### Computed values of maximum shift of a host atom, outward shift of the neighbours and defect formation energy across copper vacancies

The following table contains 18 copper vacancies. For each, the maximum shift of a host atom, outward shift of the neighbours and defect formation energy were computed with PET-MAD-S 1.6 in UPET 0.3.1.

```
crystal	crystal structure	defect	max. shift of a host atom (Å)	mean outward shift of neighbours (Å)	defect formation energy (eV)
CdCuAsBr	–	Cu vacancy, sheet, cell of 35 atoms	0.476	-0.47	0.9
Cu2ZnSnSe4	I-4	Cu vacancy (site 2 of 2), cell of 31 atoms	0.076	-0.07	0.4
MgCu4Sn	F-43m	Cu vacancy, cell of 23 atoms	0.081	-0.06	0.9
Al3Cu2	P-3m1	Cu vacancy, cell of 29 atoms	0.161	-0.06	0.5
Cu3P	P-3c1	Cu vacancy (next to 3 P), cell of 23 atoms	0.071	-0.06	0.0
Al4CuRu	P4/mmm	Cu vacancy, cell of 23 atoms	0.073	-0.05	1.4
MgCu2	cubic Laves	Cu vacancy, cell of 23 atoms	0.043	-0.04	1.2
CuAuSn2	R3	Cu vacancy (site 1 of 3), cell of 23 atoms	0.107	-0.04	0.3
AlCu	C2/m	Cu vacancy (site 3 of 3), cell of 29 atoms	0.140	-0.04	1.0
Cu2ZnSnS4	I-4	Cu vacancy (site 1 of 2), cell of 31 atoms	0.073	-0.03	0.7
Zr2CuOs	P4/mmm	Cu vacancy, cell of 31 atoms	0.044	-0.03	1.0
SrCuSb	P6_3/mmc	Cu vacancy, cell of 23 atoms	0.059	-0.03	0.4
CuAu6	R-3m	Cu vacancy, cell of 27 atoms	0.051	-0.02	0.6
Be4CdCu	F-43m	Cu vacancy, cell of 23 atoms	0.121	0.01	1.0
CuS	P6_3/mmc	Cu vacancy (4-fold site), cell of 35 atoms	0.147	0.04	1.0
CuSe2	Pa-3	Cu vacancy, cell of 23 atoms	0.070	0.06	0.5
Al4CuIr	R-3m	Cu vacancy, cell of 23 atoms	0.056	0.06	1.4
MgCuO2	I4_1/amd	Cu vacancy, cell of 31 atoms	0.185	0.17	1.1
```

Of the crystals in the table, the Cu vacancy in CdCuAsBr has the largest maximum shift of a host atom at 0.476 Å, and the Cu vacancy in MgCu2 the smallest at 0.043 Å. For the crystals listed, the maximum shift of a host atom gives no reliable indication of the outward shift of the neighbours. Energies are reported for neutral defects, taking the pure elements as the reservoirs for exchanged atoms.